In this section we compare 7 crystals of space group R3m. With PET-OMat-S in UPET, we calculate their density and volume per atom, which the table lists. The mean atomic mass does not come from the calculations. It follows directly from the chemical formula.

| crystal | density (g/cm³) | mean atomic mass (u) | volume per atom (Å³) |
|---|---|---|---|
| NaLiTa3MnO8 | 7.2 | 54.0 | 12.52 |
| Co2NiPtSi8 | 6.0 | 49.7 | 13.77 |
| SiGe3 | 4.5 | 61.5 | 22.88 |
| Zn4PbSe5 | 5.5 | 86.4 | 26.24 |
| GaIn3As4 | 5.3 | 89.2 | 28.22 |
| GeSn | 5.2 | 95.7 | 30.31 |
| Rb4MoSe3S | 3.5 | 78.5 | 37.45 |

The highest density we find is that of NaLiTa3MnO8, 7.2 g/cm³, and the lowest density is that of Rb4MoSe3S, 3.5 g/cm³. The volume per atom and the density mostly move in opposite directions: a larger volume per atom usually comes with a lower density.

Compared with SiGe3, GaIn3As4 goes against the trend. It has a larger volume per atom, 28.22 Å³ instead of 22.88 Å³, and still its density of 5.3 g/cm³ is higher than the 4.5 g/cm³ of SiGe3. In GaIn3As4 each atom has more room than in SiGe3, but the atoms are heavier, at 89.2 u on average against 61.5 u. Density is mean atomic mass divided by volume per atom, so the greater mass makes GaIn3As4 the denser of the two.